The density of states near the Fermi level, surface energy and mean nearest-neighbour distance of films that contain silicon

For this comparison I took 10 films that contain silicon and calculated their density of states near the Fermi level, surface energy and mean nearest-neighbour distance with PBEsol, using the unnamed plane-wave code.

```
crystal         crystal structure    film  DOS within 0.2 eV of the Fermi level (states/eV per atom)  surface energy (J/m²)  mean nearest-neighbour distance (Å)
SiGe6C(11-20)                P3m1   7.6 Å                                                       0.17                  0.794                                2.233
PtIrSiGe(010)              Pmc2_1  12.2 Å                                                       0.21                  2.135                                2.411
NiSi2(111)               fluorite  18.7 Å                                                       0.31                  1.231                                2.317
AgIrSi2(100)               Pmn2_1   3.6 Å                                                       0.35                  1.329                                2.402
PdSi(010)                    Pnma   6.9 Å                                                       0.36                  1.617                                2.372
TiNiSi4(11-20)               R-3m   7.3 Å                                                       0.47                  1.643                                2.321
TiSiGe(110)                  Fdd2  10.6 Å                                                       0.50                  1.828                                2.552
Ti2MoSi6(001)                C222  19.4 Å                                                       0.51                  2.201                                2.537
Ru2Si(100)                   Pnma  10.5 Å                                                       0.86                  2.861                                2.438
Hf3Si2(101)                P4/mbm   6.4 Å                                                       0.87                  2.571                                2.591
```

I see a general tendency for the surface energy to be higher when the density of states near the Fermi level is higher. It is a tendency, not a law. The tendency does not hold for PdSi(010) compared with PtIrSiGe(010). Although the density of states near the Fermi level of PdSi(010) is higher (0.36 states/eV per atom against 0.21 states/eV per atom), its surface energy, 1.617 J/m², is lower than the 2.135 J/m² of PtIrSiGe(010).

Hf3Si2(101) has the highest density of states near the Fermi level here (0.87 states/eV per atom), while SiGe6C(11-20) sits at the other end with 0.17 states/eV per atom. If I separate the 3 crystals that contain germanium from the others, their mean density of states near the Fermi level comes to 0.29 states/eV per atom, compared with 0.53 states/eV per atom.